Calculations with SevenNet-0 in SevenNet 0.13.0 give the elastic constant C44, Debye temperature and density of the 15 crystals that contain indium listed below.

| crystal | structure | C44 (GPa) | elastic Debye temperature (K) | density (g/cm³) |
|---|---|---|---|---|
| NaInS | P4/mmm | 3.7 | 180 | 3.326 |
| ZnInNiAs | P3m1 | 10.7 | 174 | 7.273 |
| Sc3InO6 | R3 | 69.2 | 546 | 4.668 |
| In2O3 | R-3 | 38.2 | 383 | 6.552 |
| In8Cu5Au3 | P-3m1 | 19.6 | 155 | 9.192 |
| ScAl2InN4 | P-42m | 93.4 | 572 | 4.355 |
| MgIn2O4 | spinel | 59.5 | 416 | 5.670 |
| YAlIn2O6 | R3 | 64.3 | 475 | 5.875 |
| InFeCo2 | Heusler | 55.7 | 311 | 9.018 |
| Ga5InSb6 | R3 | 13.7 | 176 | 5.315 |
| ScGa2InO6 | P-3m1 | 86.8 | 520 | 5.627 |
| CrInCN | P4/mmm | 82.9 | 456 | 6.818 |
| ScGa2InO6 | P3m1 | 62.9 | 433 | 5.487 |
| In6IrSn2O8 | Fm-3m | 9.6 | 219 | 7.301 |
| InRh | CsCl type | 57.4 | 248 | 10.611 |

There is a tendency for the elastic constant C44 to be higher in crystals whose Debye temperature is higher. NaInS and In8Cu5Au3 go against the tendency. With 180 K against 155 K, the Debye temperature of NaInS is higher, while its elastic constant C44, 3.7 GPa, is lower than that of In8Cu5Au3, 19.6 GPa.

In2O3 and InRh also break the trend. The Debye temperature of In2O3 is higher (383 K vs. 248 K), but its elastic constant C44 is lower (38.2 GPa vs. 57.4 GPa). Among the 4 crystals that contain scandium, the mean Debye temperature is 518 K. The other crystals give a mean of 290 K.